Films that contain selenium: minimum direct gap, ionisation energy and electron affinity

For 10 films that contain selenium the calculated minimum direct gap, ionisation energy and electron affinity are given below. The calculations used PBE+D3 and were run in SIESTA. All structures had first been relaxed using PBEsol.

| crystal | crystal structure | film | minimum direct gap (eV) | ionisation energy (eV) | electron affinity (eV) |
|---|---|---|---|---|---|
| Hg2TeSe(11-20) | R3m | 9.0 Å | 0.94 | 5.008 | 4.1 |
| ZnCd3Se2S2(11-20) | R3m | 10.3 Å | 1.75 | 5.819 | 4.1 |
| MgCd4Se4S(100) | Imm2 | 8.5 Å | 1.79 | 5.724 | 3.9 |
| ZnHgTeSe(11-20) | P3m1 | 6.5 Å | 1.71 | 5.498 | 3.8 |
| Zn2TeSe(11-20) | R3m | 6.2 Å | 2.14 | 5.305 | 3.3 |
| Zn5Se2S3(11-20) | R3m | 5.8 Å | 2.90 | 6.059 | 3.2 |
| Mg5SeS4(11-20) | R3m | 8.1 Å | 3.21 | 6.202 | 3.0 |
| MgZn3SeS3(010) | Cm | 3.9 Å | 3.56 | 6.369 | 2.8 |
| Rb2Se3(110) | Cmc2_1 | 12.5 Å | 0.98 | 3.615 | 2.6 |
| Zn5Te4Se(100) | Imm2 | 4.2 Å | 2.86 | 5.361 | 2.5 |

In most pairs of crystals, the one with the larger minimum direct gap also has the higher ionisation energy. For Zn5Te4Se(100) and ZnCd3Se2S2(11-20) the order is different: Zn5Te4Se(100) has the larger minimum direct gap (2.86 eV versus 1.75 eV), while its ionisation energy (5.361 eV) is lower than that of ZnCd3Se2S2(11-20) (5.819 eV). Comparing Zn2TeSe(11-20) with ZnHgTeSe(11-20) gives one more exception. The ionisation energy of Zn2TeSe(11-20) is lower than that of ZnHgTeSe(11-20) (5.305 eV and 5.498 eV), even though Zn2TeSe(11-20) has the larger minimum direct gap (2.14 eV and 1.71 eV). Of all entries, MgZn3SeS3(010) shows the highest ionisation energy (6.369 eV) and Rb2Se3(110) the lowest (3.615 eV). The 5 crystals that contain sulfur have a mean ionisation energy of 6.035 eV, the others one of 4.957 eV.